### Calculated defect formation energy, maximum shift of a host atom and outward shift of the neighbours of point defects in crystals that contain silicon

All defect formation energy, maximum shift of a host atom and outward shift of the neighbours values for the 7 point defects in crystals that contain silicon below were calculated in SIESTA 5.4.2 at the PBE level.

```
crystal,crystal structure,defect,defect formation energy (eV),max. shift of a host atom (Å),mean outward shift of neighbours (Å)
Si3N4,Fd-3m,"N vacancy, cell of 27 atoms",5.22,0.06,-0.003
SiSn3O8,Cmmm,"O vacancy (next to 3 Sn), cell of 23 atoms",3.57,0.23,-0.108
Si3Ge5Sn2,I-4m2,"Sn vacancy, cell of 29 atoms",2.05,0.44,-0.393
Si6SnC,R3m,"Sn vacancy, cell of 31 atoms",1.45,0.45,-0.239
Si3C,P-4m2,"C vacancy, cell of 31 atoms",1.12,0.28,-0.132
Si2Sn3,R-3m,"Si vacancy (next to 4 Sn), cell of 29 atoms",0.75,1.93,-0.494
SiGe2Pb3,P3m1,"Ge-on-Pb antisite (next to 1 Ge and 3 Si), cell of 24 atoms",-0.23,0.22,-0.193
```

At one end of the range stands the N vacancy in Si3N4, whose outward shift of the neighbours of -0.003 Å is the largest in the table, and at the other end the Si vacancy in Si2Sn3, with -0.494 Å. There is a general tendency for the maximum shift of a host atom to be smaller in crystals whose outward shift of the neighbours is larger. This is not without exceptions. The O vacancy in SiSn3O8, whose outward shift of the neighbours of -0.108 Å is larger than that of the Ge-on-Pb antisite in SiGe2Pb3 (-0.193 Å), has a maximum shift of a host atom of 0.23 Å, which is larger than the 0.22 Å of the Ge-on-Pb antisite in SiGe2Pb3. For the 4 crystals that contain tin, the mean outward shift of the neighbours comes to -0.308 Å, and for the others to -0.109 Å.